We calculated the band gaps of 9 crystals that contain gallium with PBEsol0, using VASP 6.6.1. The results are listed below. The crystal structures were relaxed with PBE before these calculations. Mean atomic masses need no calculation of the kind above. They are read off the chemical formula.

| crystal | structure | mean atomic mass (u) | band gap (eV) |
|---|---|---|---|
| Al3GaIn2P6 | P3m1 | 47.2 | 2.578 |
| AlGaInP3 | P3m1 | 50.7 | 2.492 |
| GaSb | zinc blende | 95.7 | 1.062 |
| AlGa2BAs4 | Pm | 59.6 | 1.830 |
| GaAs | zinc blende | 72.3 | 1.499 |
| AlGaBN3 | P3m1 | 24.9 | 5.278 |
| YScGaN3 | I4mm | 40.9 | 2.067 |
| ScGaInN3 | Cm | 45.3 | 3.228 |
| ScGaO3 | Pnma | 32.5 | 6.396 |

Compared pair by pair, the crystal whose mean atomic mass is higher usually has the smaller band gap. The tendency does not hold for Al3GaIn2P6 and YScGaN3. Although Al3GaIn2P6 has a higher mean atomic mass (47.2 u against 40.9 u), its band gap of 2.578 eV is larger than the 2.067 eV of YScGaN3. ScGaO3 has the largest band gap in the table, 6.396 eV, and GaSb has the smallest band gap, 1.062 eV.

Calculations of this kind do not show whether all of these crystals can be made. Some of them exist only on paper.